Summary of band gap, electron affinity and ionisation energy for films that contain silicon

The table lists the band gap, electron affinity and ionisation energy of 12 films that contain silicon, calculated with PBE in CP2K 2026.2. All structures had first been relaxed with r2SCAN.

| crystal | crystal structure | film | band gap (eV) | electron affinity (eV) | ionisation energy (eV) |
|---|---|---|---|---|---|
| SiGeO4(110) | I4_1md | 6.5 Å | 3.0 | 5.7 | 8.70 |
| K2SiF6(110) | Fm-3m | 11.4 Å | 6.9 | 1.4 | 8.34 |
| Rb2SiF6(110) | Fm-3m | 12.2 Å | 6.6 | 1.4 | 8.06 |
| SiO2(110) | I-42d | 5.3 Å | 4.5 | 3.1 | 7.58 |
| Li2SiO3(110) | Cmc2_1 | 13.7 Å | 4.5 | 2.4 | 6.92 |
| Al2Si2O7(001) | C2/c | 4.4 Å | 3.7 | 2.4 | 6.10 |
| TiSiO4(100) | C2/m | 13.3 Å | 1.4 | 4.4 | 5.80 |
| Si5Ge(100) | Imm2 | 5.8 Å, H-capped | 1.6 | 3.2 | 4.82 |
| SiGe(11-20) | P-6m2 | 7.8 Å, H-capped | 1.5 | 3.3 | 4.81 |
| Si3Ge2Sn(11-20) | P3m1 | 6.0 Å, H-capped | 1.5 | 3.2 | 4.74 |
| Si3Ge(110) | Cmcm | 12.7 Å, H-capped | 1.0 | 3.6 | 4.66 |
| MgSiN2(11-20) | R-3m | 4.2 Å | 0.4 | 3.6 | 4.07 |

On the whole, the ionisation energy rose with the band gap, though not in every case. One exception was SiO2(110): its band gap was larger than that of SiGeO4(110) (4.5 eV against 3.0 eV), yet its ionisation energy was lower (7.58 eV against 8.70 eV). For ionisation energy, the extremes were SiGeO4(110) at 8.70 eV and MgSiN2(11-20) at 4.07 eV.